Calculated band gaps for crystals of space group C2/c that contain oxygen

Entries: 7 crystals of space group C2/c that contain oxygen. Columns: band gaps, as calculated with PBEsol in GPAW. Geometries come from an earlier relaxation with r2SCAN. The mean atomic mass follows directly from the formula and is not a calculated value.

| crystal | mean atomic mass (u) | band gap (eV) |
|---|---|---|
| Cu2PbO2 | 73.26 | 0.57 |
| Ag2PbO2 | 90.99 | 1.16 |
| Hf2N2O | 80.20 | 1.96 |
| Ga2GeO5 | 36.51 | 2.60 |
| Sc2GeO5 | 30.32 | 4.18 |
| MgSiO3 | 20.08 | 4.62 |
| Al2SiO5 | 20.26 | 5.76 |

Of all entries, Al2SiO5 has the largest band gap at 5.76 eV, while Cu2PbO2 has the smallest at 0.57 eV. Crystals with a larger band gap mostly have a lower mean atomic mass. Ag2PbO2 and Cu2PbO2 run against this: Ag2PbO2 has the larger band gap (1.16 eV against 0.57 eV), yet its mean atomic mass is higher, 90.99 u against 73.26 u.